**Outward shift of the neighbours, defect formation energy and maximum shift of a host atom in a set of point defects in crystals that contain phosphorus**

The table below gives the outward shift of the neighbours, defect formation energy and maximum shift of a host atom of 16 point defects in crystals that contain phosphorus. I calculated all values with PET-OMAD-S in UPET.

```
crystal     crystal structure                                                                  defect  mean outward shift of neighbours (Å)  defect formation energy (eV)  max. shift of a host atom (Å)
In2SbP                   P3m1                                      P-on-Sb antisite, cell of 36 atoms                                 -0.20                        -0.359                            0.2
In4As3P                 I-42m                                      As-on-P antisite, cell of 32 atoms                                  0.06                         0.019                            0.1
MoP                   WC type                                            Mo vacancy, cell of 35 atoms                                 -0.06                         1.950                            0.1
Al4PN3                  P-43m                                       N-on-P antisite, cell of 64 atoms                                 -0.27                        -3.299                            0.3
Ga4P3N                  P-43m                                      Ga-on-P antisite, cell of 32 atoms                                  0.09                         2.104                            0.2
Mg4P2Se                P4/mmm                                             P vacancy, cell of 27 atoms                                  0.19                         0.559                            0.2
TlSbPBr                   R3m                                            Sb vacancy, cell of 27 atoms                                  0.11                         1.974                            0.1
CaZn2P2                  C2/m  P vacancy, +1.5% biaxial strain in the (10-10) plane, cell of 29 atoms                                 -0.15                         2.649                            0.3
Ti3Mo3P4C2              P-3m1                                       P-on-C antisite, cell of 48 atoms                                  0.14                        -0.797                            0.1
AlGaSbP                   R3m                                      Al-on-P antisite, cell of 28 atoms                                  0.07                         2.073                            0.1
Al4Ga3P7                  R3m                       Ga-on-Al antisite (site 2 of 4), cell of 42 atoms                                 -0.01                         0.335                            0.0
InPd5P                 P4/mmm                                      Pd-on-P antisite, cell of 28 atoms                                  0.13                         4.039                            0.1
Ga3In4AsP6                 Cm                        P-on-In antisite (site 3 of 4), cell of 28 atoms                                 -0.20                         1.754                            0.3
Al6AsP5                 P-4m2                                      P-on-As antisite, cell of 48 atoms                                 -0.06                        -0.303                            0.1
Al2In2As3P               Fmm2                                      P-on-Al antisite, cell of 40 atoms                                 -0.07                         2.381                            0.1
Al2Ga3P5                  R3m                       Ga-on-Al antisite (site 2 of 2), cell of 30 atoms                                 -0.01                         0.345                            0.0
```

No clear trend links the defect formation energies in the table to the outward shifts of the neighbours. Among these crystals, the defect formation energy reaches its maximum of 4.039 eV for the Pd-on-P antisite in InPd5P and its minimum of -3.299 eV for the N-on-P antisite in Al4PN3. The defect energies are for neutral defects, with atoms exchanged with the pure elements.